**Point defects in crystals that contain antimony: calculated distance to the site's neighbours and change in volume per atom**

This table gathers calculated values of distance to the site's neighbours and change in volume per atom for 11 point defects in crystals that contain antimony. The calculations used LAK and were run in VASP.

```
crystal	crystal structure	defect	mean distance to neighbours (Å)	change in volume (%)
Al3GaSb2P2	P-4m2	C-doped, cell of 32 atoms	2.0537	-3.4
Al2B3Sb5	Imm2	20% Te	2.3765	1.3
Ni3Sn2Sb2	C2/m	25% Si, −1% biaxial strain in the (001) plane	2.4661	-2.9
Ga4SbAs3	R3m	25% Si	2.4775	-0.6
BSb	zinc blende	Ga-doped, cell of 54 atoms	2.5183	2.1
Mo3Sb7	Im-3m	7.14% As	2.7708	-1.5
Al5InSb6	Pm	Ge-doped, cell of 24 atoms	2.8000	0.8
In5Sb4As	I-4m2	20% Ti	2.8101	-1.8
MnPtSb	half-Heusler	Pb-doped, cell of 24 atoms	2.8128	1.0
CaMg2Sb2	P-3m1	25% Ge	2.9640	-3.6
AlGa2InSb4	Pm	Pb-doped, cell of 32 atoms	2.9888	1.6
```

In this table, the distance to the site's neighbours and the change in volume per atom show no clear relation. The change in volume per atom ranges from -3.6 % for CaMg2Sb2 with 25% Ge to 2.1 % for Ga-doped BSb.